# Computed minimum direct gaps across crystals of three elements

For 14 crystals of three elements, the minimum direct gaps were calculated with vdW-DF-C09 using SIESTA 5.4.2. The results are given below. Prior to these calculations, the structures were relaxed with PBE. Unlike the other columns, the mean atomic mass follows directly from the formula.

```
crystal           mean atomic mass (u)  minimum direct gap (eV)
SnPb2Se3 (P-3m1)                 128.3                     0.18
Sc5Al3N8 (Pm)                     26.1                     0.41
AlGa2As3 (Imm2)                   65.2                     0.71
Si3GeO8 (P4/mmm)                  23.7                     0.74
V3Bi3N8 (Pm)                      63.7                     0.76
WMoO6 (Cmm2)                      47.0                     1.01
Sc3Al2N5 (C2/m)                   25.9                     1.51
TiWO5 (Pmn2_1)                    44.5                     1.78
TaNO (P2_1/c)                     70.3                     2.07
ScGaN2 (P3m1)                     35.7                     2.13
ScInN2 (R-3m)                     46.9                     2.26
SiGeO4 (P2/c)                     27.5                     2.62
AlGaO3 (C2/m)                     28.9                     2.97
LaTaO4 (Cmc2_1)                   64.0                     3.48
```

LaTaO4 shows the largest minimum direct gap, 3.48 eV, while SnPb2Se3 shows the smallest minimum direct gap, 0.18 eV. The minimum direct gap and the mean atomic mass show no clear relation in this table. Averaged over the 7 crystals that contain oxygen, the minimum direct gap is 2.10 eV, against 1.14 eV for the rest.